Lattice parameters a for a set of crystals of space group P3m1 that contain antimony

Using the chgnet package with CHGNet 0.3.0, we obtained the lattice parameters a of 13 crystals of space group P3m1 that contain antimony, listed below. Unlike the other columns, the mean atomic mass follows from the composition.

| crystal | a (Å) | mean atomic mass (u) |
|---|---|---|
| AlInSbN | 3.84 | 69 |
| AlGaSbP | 3.99 | 62 |
| Al2SbP | 4.02 | 52 |
| Al3SbAs2 | 4.14 | 59 |
| Ga3SbAs2 | 4.17 | 80 |
| AlGaSbAs | 4.18 | 73 |
| AlIn3SbAs3 | 4.25 | 90 |
| Ga3Sb2As | 4.26 | 88 |
| TiHgSbN | 4.32 | 96 |
| GaInSbAs | 4.37 | 95 |
| Al2InSb3 | 4.43 | 89 |
| GaInSb2 | 4.45 | 107 |
| InAlSb2 | 4.45 | 96 |

The lattice parameter a and the mean atomic mass broadly rise together: where the lattice parameter a is larger, the mean atomic mass is mostly higher. The trend does not hold for Al2SbP and AlInSbN. Although Al2SbP has the larger lattice parameter a (4.02 Å versus 3.84 Å), its mean atomic mass of 52 u is lower than the 69 u of AlInSbN. Likewise, Al2InSb3 combines a larger lattice parameter a than TiHgSbN (4.43 Å compared with 4.32 Å) with a mean atomic mass that is lower (89 u compared with 96 u).

These results do not tell us if every crystal listed can be made. Some exist only on paper.